Calculated density, minimum direct gap and volume per atom for crystals of space group P2/c

The rows hold 7 crystals of space group P2/c. Their density, minimum direct gap and volume per atom are calculated values, obtained with r2SCAN+D3(BJ) in the unnamed plane-wave code. The mean atomic masses need no calculation. The formulas fix them.

| crystal | density (g/cm³) | minimum direct gap (eV) | volume per atom (Å³) | mean atomic mass (u) |
|---|---|---|---|---|
| YTaO4 | 7.60 | 4.996 | 12.2 | 56 |
| ScTaO4 | 6.95 | 4.705 | 11.6 | 48 |
| TeH8C13 | 1.93 | 2.406 | 11.4 | 13 |
| H8SeC13 | 1.73 | 2.535 | 10.6 | 11 |
| ScNbO4 | 4.84 | 4.083 | 11.5 | 34 |
| H8C13O | 1.46 | 2.710 | 9.3 | 8 |
| H8C13S | 1.45 | 2.648 | 10.2 | 9 |

The volume per atom of YTaO4 is the largest here, at 12.2 Å³. That of H8C13O is the smallest, at 9.3 Å³. Without exception, a crystal that ranks above another in mean atomic mass also ranks above it in volume per atom. Averaged over the 4 crystals that contain carbon, the volume per atom is 10.4 Å³. Over all other crystals it is 11.8 Å³.